Maximum gap near the Fermi level and distance to the site's neighbours of point defects in crystals that contain silicon

Table 1 lists the maximum gap near the Fermi level and distance to the site's neighbours of 7 point defects in crystals that contain silicon. I calculated all values with PBEsol in the unnamed plane-wave code.

| crystal | crystal structure | defect | max. gap near the Fermi level (eV) | mean distance to neighbours (Å) |
|---|---|---|---|---|
| TiSi3O8 | P2/m | Er-doped, cell of 48 atoms | 1.250 | 2.091 |
| SiC | P6_3mc | 4.17% Ge | 0.253 | 2.154 |
| SiO2 | P6_322 | B-doped, cell of 36 atoms | 5.278 | 1.452 |
| ZrSiC2 | R3m | Al-doped, cell of 28 atoms | 1.099 | 2.107 |
| ZnCu2SiSe4 | Pmn2_1 | 25% Cd | 0.454 | 2.621 |
| Y2Si2O7 | C2/m | 10% Sc | 4.814 | 2.131 |
| SiGe3O8 | C2 | Sb-doped, cell of 24 atoms | 1.841 | 1.989 |

In this set, the distance to the site's neighbours is largest for ZnCu2SiSe4 with 25% Cd and smallest for B-doped SiO2, at 2.621 Å and 1.452 Å respectively. Crystals with a larger distance to the site's neighbours tend to have a smaller maximum gap near the Fermi level, although the trend is not strict. This does not hold for Y2Si2O7 with 10% Sc and Er-doped TiSi3O8. Although Y2Si2O7 with 10% Sc has the larger distance to the site's neighbours (2.131 Å against 2.091 Å), its maximum gap near the Fermi level (4.814 eV) is larger than that of Er-doped TiSi3O8 (1.250 eV).